The density of states near the Fermi level and maximum atomic spin moment of single layers

The table below holds 12 single layers. Its columns give the density of states near the Fermi level and maximum atomic spin moment. The values come from calculations with r2SCAN in VASP. Before these calculations, all structures had been relaxed with PBEsol.

```
crystal   DOS within 0.2 eV of the Fermi level (states/eV per atom)  max. spin moment of an atom (μB)
VMoTeS3                                                        0.33                              0.61
VW2Se2S4                                                       0.21                              0.74
V3Se4S2                                                        0.36                              0.93
VSn2S6                                                         0.10                              1.09
HfTiMoS6                                                       0.29                              1.44
TaCrS4                                                         0.21                              2.80
Cd2FeO6                                                        0.40                              2.82
TaCrSe4                                                        0.21                              2.88
CrTe2                                                          0.39                              2.99
Mn2FeO6                                                        0.59                              3.51
FeBr2                                                          0.76                              3.57
MnFeP2O6                                                       0.48                              4.50
```

The maximum atomic spin moment and the density of states near the Fermi level tend to go together. A larger maximum atomic spin moment mostly comes with a higher density of states near the Fermi level. Compare TaCrSe4 with V3Se4S2. The maximum atomic spin moment of TaCrSe4 is larger, 2.88 μB against 0.93 μB. But the density of states near the Fermi level of TaCrSe4 is lower, 0.21 states/eV per atom against 0.36 states/eV per atom. VSn2S6 and VMoTeS3 give another counterexample. Here VSn2S6 has a larger maximum atomic spin moment than VMoTeS3, at 1.09 μB versus 0.61 μB. But the density of states near the Fermi level of VSn2S6 is lower, at 0.10 states/eV per atom versus 0.33 states/eV per atom. The highest density of states near the Fermi level in the table is that of FeBr2. The lowest is that of VSn2S6.